### Calculated mean nearest-neighbour distance and formation energy of crystals that contain gallium

For 14 crystals that contain gallium, the mean nearest-neighbour distance and formation energy have been calculated with PET-OMat-S, using UPET. The results are collected in the table below.

```
crystal              mean nearest-neighbour distance (Å)  formation energy (eV/atom)
Y2Sc2GaN5 (Cm)                                      2.19                       -1.41
Sc3GaIn2N6 (C2/m)                                   2.24                       -0.85
AlGa2N3 (Pm)                                        1.93                       -0.82
Al3Ga2As2N3 (Cm)                                    2.13                       -0.54
Al2Ga3P5 (R3m)                                      2.38                       -0.50
GaInS3 (R3c)                                        2.44                       -0.49
Ga2FeSe4 (P-42m)                                    2.45                       -0.44
ScTaGa2As2 (F222)                                   2.70                       -0.38
Al2Ga2SbAs2P (Aem2)                                 2.47                       -0.34
Ga5AsP3N (Imm2)                                     2.30                       -0.29
GaIn2As3 (Cc)                                       2.56                       -0.26
Al3GaSb3As (R3m)                                    2.61                       -0.20
AlGa5Sb6 (P31m)                                     2.69                       -0.14
Mg6Zn2GaN (P4/mmm)                                  2.44                        0.05
```

At the upper end of the range, Mg6Zn2GaN reaches a formation energy of 0.05 eV/atom. At the lower end stands Y2Sc2GaN5, with -1.41 eV/atom. Where the formation energy is higher, the mean nearest-neighbour distance is usually larger too. This does not hold for Mg6Zn2GaN and ScTaGa2As2. The formation energy is 0.05 eV/atom for Mg6Zn2GaN and -0.38 eV/atom for ScTaGa2As2, while the mean nearest-neighbour distance is 2.44 Å and 2.70 Å, so the mean nearest-neighbour distance of Mg6Zn2GaN is smaller. Likewise, Ga5AsP3N has a higher formation energy than Ga2FeSe4 (-0.29 eV/atom and -0.44 eV/atom, respectively), while the mean nearest-neighbour distance of Ga5AsP3N, 2.30 Å, is smaller than the value of 2.45 Å found for Ga2FeSe4.